# Elastic constant C44, longitudinal speed of sound and elastic constant C11 of crystals of three elements

The table lists elastic constant C44, longitudinal speed of sound and elastic constant C11 for 7 crystals of three elements, calculated with SevenNet-l3i5 in SevenNet 0.13.0. Mean atomic masses are taken from the formulas, not from the calculations.

| crystal | structure | C44 (GPa) | longitudinal speed of sound (km/s) | mean atomic mass (u) | C11 (GPa) |
|---|---|---|---|---|---|
| ZrRh3B2 | P6/mmm | 91.22 | 5.939 | 70 | 320.2 |
| ZnSiO3 | R32 | 75.37 | 7.627 | 28 | 302.8 |
| Ga2CO | P3m1 | 50.98 | 6.148 | 42 | 240.1 |
| FeCoSi4 | R-3m | 26.72 | 6.384 | 38 | 203.6 |
| Ni2IrSi6 | I4/mmm | 31.10 | 5.643 | 53 | 200.0 |
| Sn4TeS7 | R3m | 15.32 | 3.474 | 69 | 52.4 |
| Au3AsSe3 | R3c | 11.15 | 2.129 | 129 | 39.0 |

Crystals with a higher elastic constant C44 mostly have a higher elastic constant C11. An exception: the elastic constant C44 of Ni2IrSi6 is higher than that of FeCoSi4 (31.10 GPa against 26.72 GPa), whereas its elastic constant C11 is lower (200.0 GPa against 203.6 GPa). ZrRh3B2 has the highest elastic constant C44 in the table, 91.22 GPa. The lowest elastic constant C44, 11.15 GPa, belongs to Au3AsSe3.